**Table of change in volume per atom and distance to the site's neighbours for aluminium-doped crystals**

Calculations with MACE-MPA-0 in MACE gave the change in volume per atom and distance to the site's neighbours of 12 aluminium-doped crystals, which are collected in the table below.

```
crystal   crystal structure                      defect  change in volume (%)  mean distance to neighbours (Å)
MgZn2O3                Imm2  Al-doped, cell of 30 atoms                −0.581                            1.807
Au                      fcc  Al-doped, cell of 27 atoms                −0.486                            2.894
GeC                wurtzite  Al-doped, cell of 48 atoms                −0.389                            2.035
Ga2SbAs               P-4m2  Al-doped, cell of 32 atoms                −0.103                            2.578
WMoSi3Ge               Amm2  Al-doped, cell of 36 atoms                −0.080                            2.650
ZnAu              CsCl type  Al-doped, cell of 32 atoms                 0.137                            2.722
SiGeSn                 P3m1  Al-doped, cell of 36 atoms                 0.142                            2.519
Zn5Cd                 P-6m2  Al-doped, cell of 24 atoms                 0.443                            2.801
Nb5Si3               I4/mcm  Al-doped, cell of 32 atoms                 0.736                            2.812
K4ZnAs2                R-3m  Al-doped, cell of 28 atoms                 0.985                            2.313
Si4SnC5                  Cm  Al-doped, cell of 30 atoms                 1.105                            2.030
SiGe                   P3m1  Al-doped, cell of 24 atoms                 1.116                            2.465
```

Within this table, the distance to the site's neighbours showed no consistent dependence on the change in volume per atom. Of the crystals in the table, Al-doped Au had the largest distance to the site's neighbours, at 2.894 Å, and Al-doped MgZn2O3 the smallest, at 1.807 Å.